## Computed minimum direct gaps for a set of crystals that contain germanium

Using VASP 6.6.1 with r2SCAN0, I calculated the minimum direct gaps of 10 crystals that contain germanium, and these are the values. All structures come from an earlier relaxation with PBEsol. The mean atomic mass requires no calculation beyond the formula itself.

```
crystal    structure  mean atomic mass (u)  minimum direct gap (eV)
Cd2GeSnO6         R3                  51.2                      3.8
TiGeO4         F-43m                  30.7                      7.4
Ti2GeO6           C2                  29.4                      6.6
SiGe7           P3m1                  67.1                      1.6
SiGe5           Imm2                  65.2                      2.1
HfTiGe2O8       C2/m                  41.6                      4.3
GeO2          P3_221                  34.9                      6.6
SiGeO4        I4_1md                  27.5                      6.4
Na2ZnGeO4       Pmm2                  31.0                      2.4
SiGeO4          Cmmm                  27.5                      6.4
```

Most crystals with a higher mean atomic mass have a smaller minimum direct gap. This does not hold for TiGeO4 and SiGeO4 (I4_1md). With 30.7 u against 27.5 u, TiGeO4 has the higher mean atomic mass, yet its minimum direct gap is larger: 7.4 eV against 6.4 eV.

HfTiGe2O8 and Na2ZnGeO4 are a further exception: HfTiGe2O8 has the higher mean atomic mass (41.6 u against 31.0 u), yet its minimum direct gap is larger than that of Na2ZnGeO4 (4.3 eV against 2.4 eV). Of all entries, TiGeO4 shows the largest minimum direct gap, at 7.4 eV, while the smallest minimum direct gap belongs to SiGe7, at 1.6 eV. For the 3 crystals that contain titanium, the minimum direct gap averages 6.1 eV, while the others average 4.2 eV. For TiGeO4 the mean atomic mass is 30.7 u and the minimum direct gap 7.4 eV. For Na2ZnGeO4 the mean atomic mass is similar at 31.0 u, but the minimum direct gap is clearly different at 2.4 eV.